The work function and mean nearest-neighbour distance of 20 films with (100) faces were calculated with the unnamed plane-wave code at the PBE level and are collected in the table.

```
crystal          crystal structure                     film  work function (eV)  mean nearest-neighbour distance (Å)
Y2BiO2(100)                 I4/mmm                    3.9 Å               4.579                                2.371
SnPb4S5(100)                I4/mmm                    6.3 Å               3.893                                2.748
FeNi3(100)                    Pmmn                    6.1 Å               5.006                                2.463
Ti2SeS(100)                   Imm2                    5.0 Å               3.916                                2.474
IrO2(100)                        –   11 Å, O at the surface               6.077                                1.968
Ca3Al2GaSb(100)               Imm2                    6.5 Å               3.527                                2.842
Al5CoRu(100)                     –   9 Å, Ru at the surface               4.609                                2.478
Sc3GaIn2N6(100)               C2/m                    4.8 Å               3.955                                2.134
NiPdGe2(100)                Pmn2_1                    7.1 Å               4.486                                2.394
VO2(100)                  P4_2/mnm                    9.2 Å               5.745                                1.838
IrRu2(100)                    Immm                    6.8 Å               4.434                                2.580
FeCo(100)                     Cmmm                    8.5 Å               4.043                                2.398
AlAu(100)                        –  13 Å, Al at the surface               4.335                                2.607
YbBiSb(100)                   Amm2                   11.4 Å               3.798                                3.146
W2MoSi6(100)                  Fmmm                    4.6 Å               4.554                                2.549
LaAl3Ag(100)                  I4mm                   10.9 Å               3.911                                2.747
TaNi3(100)                    Pmmn                    8.5 Å               4.804                                2.511
Cu2AgSn(100)                     –   7 Å, Cu at the surface               4.393                                2.714
Nb2CN(100)                    Imm2                    9.0 Å               3.933                                2.152
AlIn5Cd(100)                     –  12 Å, Cd at the surface               3.879                                3.083
```

On the whole, the mean nearest-neighbour distance is smaller where the work function is larger. One exception is TaNi3(100), whose work function of 4.804 eV is larger than the 3.955 eV of Sc3GaIn2N6(100), whilst its mean nearest-neighbour distance, 2.511 Å, is larger than 2.134 Å. W2MoSi6(100) and Nb2CN(100) are a further exception: W2MoSi6(100) has the larger work function (4.554 eV against 3.933 eV), yet its mean nearest-neighbour distance is larger (2.549 Å against 2.152 Å). The work function hardly separates SnPb4S5(100) (3.893 eV) from Nb2CN(100) (3.933 eV), yet their mean nearest-neighbour distances are 2.748 Å and 2.152 Å.